This table covers 12 crystals of space group I-4 that contain arsenic. Its columns give the mean nearest-neighbour distance and lattice parameter c. The numbers come from HSE06 calculations run in the unnamed plane-wave code. The average atomic mass is given for reference. It follows from the formula of each crystal.

| crystal | mean atomic mass (u) | mean nearest-neighbour distance (Å) | c (Å) |
|---|---|---|---|
| Ag2AsPN4 | 47.21 | 1.847 | 7.713 |
| MgBeSi2As4 | 48.65 | 2.352 | 10.883 |
| Mg2SiGeAs4 | 56.13 | 2.433 | 10.899 |
| BeCdSi2As4 | 59.66 | 2.356 | 10.926 |
| ZnCdSi2As4 | 66.71 | 2.412 | 10.976 |
| Be2GeSnAs4 | 63.63 | 2.324 | 11.062 |
| ZnAlGaSiAs4 | 61.23 | 2.402 | 11.146 |
| MgBeGe2As4 | 59.78 | 2.366 | 11.179 |
| MgZnGe2As4 | 66.83 | 2.464 | 11.227 |
| Zn2GeSnAs4 | 77.72 | 2.477 | 11.512 |
| MgBePb2As4 | 93.43 | 2.428 | 12.034 |
| MgCdPb2As4 | 106.35 | 2.654 | 12.323 |

The mean atomic mass and the lattice parameter c tend to move together. Where the mean atomic mass is higher, the lattice parameter c is usually larger too. A few crystals may not follow this. Be careful with this trend. For ZnCdSi2As4, the mean atomic mass is 66.71 u and the lattice parameter c is 10.976 Å. For MgBeGe2As4, the mean atomic mass is 59.78 u and the lattice parameter c is 11.179 Å. Here the higher mean atomic mass comes with a lattice parameter c that is smaller. Which crystal has the largest lattice parameter c? The answer is MgCdPb2As4, with 12.323 Å. The smallest lattice parameter c is found for Ag2AsPN4, with 7.713 Å.